For 12 aluminium-doped crystals we tabulate the distance to the site's neighbours and substitution energy. These are computed results, obtained with rVV10 using the unnamed code.

| crystal | crystal structure | defect | mean distance to neighbours (Å) | substitution energy (eV) |
|---|---|---|---|---|
| Pb2Bi2Te5 | P-3m1 | Al-doped, cell of 36 atoms | 2.65 | 0.3 |
| TiSnSe4 | P3m1 | Al-doped, cell of 24 atoms | 2.60 | -0.9 |
| Ta2W2TeS7 | P3m1 | Al-doped, cell of 48 atoms | 2.71 | 1.6 |
| MgZn2Hg3O6 | P3m1 | Al-doped, cell of 36 atoms | 1.83 | -4.2 |
| AuGe2SbTe5 | P3m1 | Al-doped, cell of 36 atoms | 2.90 | -0.4 |
| Sb2AsS2 | C2/m | Al-doped, cell of 30 atoms | 2.61 | 0.6 |
| In3Te4 | R-3m | Al-doped, cell of 28 atoms | 2.93 | 0.0 |
| MoS2 | P6_3/mmc | Al-doped, cell of 24 atoms | 2.43 | 2.9 |
| Ge3Bi2Te6 | Cm | Al-doped, cell of 33 atoms | 2.80 | -0.2 |
| Sc2Ge2Te5 | P-3m1 | Al-doped, cell of 36 atoms | 2.98 | 0.0 |
| MnFeH4O4 | P2/m | Al-doped, cell of 40 atoms | 1.94 | -2.8 |
| WSe2 | P6_3/mmc | Al-doped, cell of 24 atoms | 2.57 | 2.2 |

The distance to the site's neighbours and the substitution energy show no obvious connection across these crystals. The mean distance to the site's neighbours is 2.83 Å among the 6 crystals that contain tellurium and 2.33 Å among those that do not. The largest distance to the site's neighbours in the table belongs to Al-doped Sc2Ge2Te5, at 2.98 Å, and the smallest to Al-doped MgZn2Hg3O6, at 1.83 Å. Although Al-doped TiSnSe4 and Al-doped WSe2 are almost matched in distance to the site's neighbours (2.60 Å versus 2.57 Å), they are well apart in substitution energy (-0.9 eV versus 2.2 eV).